Crystals of space group P4mm: mean nearest-neighbour distance and density

What follows is a table of mean nearest-neighbour distance and density for 9 crystals of space group P4mm, computed with PET-OMat-S in UPET. Mean atomic mass in the table comes from the formula, not from the calculations.

| crystal | mean nearest-neighbour distance (Å) | mean atomic mass (u) | density (g/cm³) |
|---|---|---|---|
| Li4ZrTiSi2O10 | 1.7831 | 21.28 | 3.3 |
| Ti2V2SiGe | 2.5675 | 49.72 | 5.5 |
| SrMn2Si2 | 2.4930 | 50.73 | 3.7 |
| Ta3NbO10 | 1.9238 | 56.84 | 4.9 |
| Zr2V2SiGe | 2.6296 | 64.17 | 6.4 |
| Zn2CdAsP | 2.5415 | 69.81 | 5.3 |
| La2Al6CuAu | 2.6473 | 70.02 | 5.7 |
| Hf2V2SiGe | 2.6163 | 93.26 | 9.5 |
| ZrInFeAu | 2.8392 | 114.71 | 10.2 |

By and large, the mean nearest-neighbour distance is larger for crystals whose density is higher. An exception shows up with Hf2V2SiGe, whose density of 9.5 g/cm³ is higher than that of La2Al6CuAu (5.7 g/cm³). Its mean nearest-neighbour distance, 2.6163 Å, is nonetheless smaller than the 2.6473 Å of La2Al6CuAu. In the series Ti2V2SiGe 5.5 g/cm³, Zr2V2SiGe 6.4 g/cm³, Hf2V2SiGe 9.5 g/cm³, each step down the group increases the density.